Here are 13 copper-doped crystals, each with its distance to the site's neighbours, change in volume per atom and substitution energy. The numbers come from calculations with PET-OMat-S, run in UPET 0.3.1.

\begin{tabular}{lrrrrr}
\hline
crystal & crystal structure & defect & mean distance to neighbours (Å) & change in volume (\%) & substitution energy (eV) \\
\hline
MgCdSn2O6 & R3 & Cu-doped, cell of 40 atoms & 2.19 & 0.162 & 5.2 \\
Mg2TiGeO6 & R3 & Cu-doped, cell of 40 atoms & 2.15 & 0.046 & 5.1 \\
GeO2 & Pbcn & Cu-doped, cell of 24 atoms & 1.98 & 0.782 & 5.0 \\
Mg2Zn4Se3S3 & P3m1 & Cu-doped, cell of 36 atoms & 2.40 & -0.152 & 1.6 \\
CdZnS2 & R3m & Cu-doped, cell of 28 atoms & 2.36 & -0.687 & 1.5 \\
Ti3Au & Pm-3n & Cu-doped, cell of 32 atoms & 2.82 & -0.732 & 1.3 \\
NiAs2 & Pnnm & Cu-doped, cell of 24 atoms & 2.46 & 1.201 & 1.1 \\
MgAg3 & I4/mmm & Cu-doped, cell of 32 atoms & 2.89 & -1.098 & 1.0 \\
Mn2CoIrGe2 & P-6m2 & Cu-doped, cell of 36 atoms & 2.64 & -0.892 & 0.5 \\
CaNi2Si & P6\_3/mmc & Cu-doped, cell of 32 atoms & 2.43 & 0.467 & 0.4 \\
ZnCd2HgSe4 & Cm & Cu-doped, cell of 32 atoms & 2.47 & -2.341 & 0.4 \\
AuPt & WC type & Cu-doped, cell of 36 atoms & 2.82 & -0.957 & -0.4 \\
LaMg2Al3 & P6/mmm & Cu-doped, cell of 36 atoms & 2.70 & -1.637 & -0.5 \\
\hline
\end{tabular}

In most cases, the crystals with the larger distance to the site's neighbours show the lower substitution energy. Cu-doped Ti3Au and Cu-doped CaNi2Si break the pattern. The distance to the site's neighbours of Cu-doped Ti3Au, 2.82 Å, is larger than the 2.43 Å of Cu-doped CaNi2Si. Even so, its substitution energy is higher: 1.3 eV against 0.4 eV.

The substitution energy spans a range from −0.5 eV for Cu-doped LaMg2Al3 to 5.2 eV for Cu-doped MgCdSn2O6. Split the table in two. The 3 crystals that contain oxygen average 5.1 eV in substitution energy, and the remaining ones average 0.7 eV. The defects are all neutral. Their energies are given for atoms exchanged with the pure elements.